For 13 crystals that contain indium the table gives Debye temperature, elastic constant C44 and density, each value calculated at the PBEsol level with VASP.

| crystal | structure | elastic Debye temperature (K) | C44 (GPa) | density (g/cm³) |
|---|---|---|---|---|
| CaIn2Te4 | I-4 | 111.01 | 8 | 5.331 |
| NaInCd2Se4 | I-42m | 163.28 | 16 | 4.816 |
| InNiAg | P3m1 | 212.95 | 27 | 9.953 |
| AlGaIn4P6 | P3m1 | 330.60 | 29 | 4.346 |
| Ga2InSb2P | I-4m2 | 250.91 | 34 | 5.349 |
| InBAsN | P3m1 | 443.61 | 40 | 6.023 |
| InBP2 | P3m1 | 398.00 | 40 | 4.398 |
| AlIn2AsP2 | I-4m2 | 313.67 | 43 | 4.455 |
| GaIn3P4 | P-4m2 | 319.14 | 47 | 4.655 |
| Ga2In3P5 | I-4m2 | 336.57 | 49 | 4.576 |
| TiInFeCo | F-43m | 462.80 | 100 | 8.661 |
| AlIn2N3 | P-3m1 | 588.49 | 111 | 7.419 |
| InB3N4 | P-43m | 886.12 | 163 | 5.284 |

If you run down the column, InB3N4 has the highest Debye temperature at 886.12 K, and CaIn2Te4 has the lowest at 111.01 K. The Debye temperature and the elastic constant C44 go the same way on the whole, in that the higher the one, the higher the other, as a rule rather than without fail.

An exception is InBAsN: its Debye temperature is higher than that of GaIn3P4 (443.61 K against 319.14 K), yet its elastic constant C44 is lower (40 GPa against 47 GPa). If you split the table, the 3 crystals that contain nitrogen come to a mean Debye temperature of 639.41 K, and the rest to 289.89 K.